A table of outward shift of the neighbours and maximum shift of a host atom for scandium vacancies

The table below lists the outward shift of the neighbours and maximum shift of a host atom of 6 scandium vacancies, calculated with PBEsol in VASP 6.6.1.

```
crystal,crystal structure,defect,mean outward shift of neighbours (Å),max. shift of a host atom (Å)
Sc3BiO6,R3,"Sc vacancy (site 1 of 3), cell of 39 atoms",0.216,0.39
Sc2Sn2O7,Fd-3m,"Sc vacancy, cell of 43 atoms",0.215,0.35
Y3Sc2InN6,Pm,"Sc vacancy (site 1 of 2), cell of 23 atoms",0.170,0.19
Y2Sc2AlN5,R3m,"Sc vacancy (site 1 of 2), cell of 29 atoms",0.163,0.17
Sc5Si3,P6_3/mcm,"Sc vacancy (8-fold site), cell of 31 atoms",-0.010,0.16
Sc4AlN5,C2/m,"Sc vacancy (site 1 of 2), cell of 29 atoms",0.123,0.16
```

Crystals with a larger maximum shift of a host atom mostly have a larger outward shift of the neighbours as well. Mean maximum shift of a host atom: 0.17 Å for the 3 crystals that contain nitrogen, 0.30 Å for all others.